## Defect formation energy, outward shift of the neighbours and maximum shift of a host atom across point defects in crystals that contain silver

Here are calculated defect formation energy, outward shift of the neighbours and maximum shift of a host atom for 12 point defects in crystals that contain silver. The calculations were done with r2SCAN in the unnamed code.

| crystal | crystal structure | defect | defect formation energy (eV) | mean outward shift of neighbours (Å) | max. shift of a host atom (Å) |
|---|---|---|---|---|---|
| Ag2ReTcO8 | I-4 | O vacancy (next to 1 Tc), cell of 23 atoms | 3.50 | −0.02 | 1.423 |
| AgAuO | Cmme | O vacancy, cell of 23 atoms | 0.77 | −0.38 | 0.484 |
| CdAg2GeTe4 | I-4 | Ge-on-Cd antisite, cell of 32 atoms | 1.79 | 0.01 | 0.360 |
| ZnGaAgSe3 | Cm | Ga-on-Ag antisite, cell of 36 atoms | 0.93 | 0.00 | 0.333 |
| SrAgBiSe3 | P2_1/m | Bi vacancy, cell of 23 atoms | 3.33 | 0.03 | 0.300 |
| YMgAg | P-62m | Ag-on-Y antisite, cell of 27 atoms | 1.40 | −0.09 | 0.240 |
| CrAg2O2 | P-3m1 | Ag-on-Cr antisite, cell of 35 atoms | 6.68 | 0.21 | 0.218 |
| In4CuAg | I422 | Ag vacancy, cell of 23 atoms | 0.28 | −0.11 | 0.146 |
| Cu2Ag10Sn3Sb | Pm | Ag vacancy (site 6 of 10), cell of 31 atoms | 0.32 | −0.04 | 0.119 |
| Ag2O | CdI2 type | Ag vacancy, cell of 26 atoms | 1.47 | 0.12 | 0.117 |
| Ag2Au7 | P-31m | Au vacancy (next to 2 Ag and 10 Au), cell of 26 atoms | 0.58 | −0.06 | 0.080 |
| AgAu7 | Fm-3m | Au vacancy (next to 2 Ag and 10 Au), cell of 31 atoms | 0.50 | −0.05 | 0.075 |

Sorting by defect formation energy puts the crystals roughly, but not exactly, in order of rising outward shift of the neighbours. The O vacancy in Ag2ReTcO8 does not fit the trend. Compared with the Ag vacancy in Ag2O, its defect formation energy is higher (3.50 eV against 1.47 eV), while its outward shift of the neighbours is smaller (−0.02 Å against 0.12 Å).

Mean defect formation energy: 3.10 eV for the 4 crystals that contain oxygen, 1.14 eV for all others. Defect formation energy ranges from 0.28 eV for the Ag vacancy in In4CuAg up to 6.68 eV for the Ag-on-Cr antisite in CrAg2O2. I treat the defects as neutral, with energies given for atoms exchanged with the pure elements.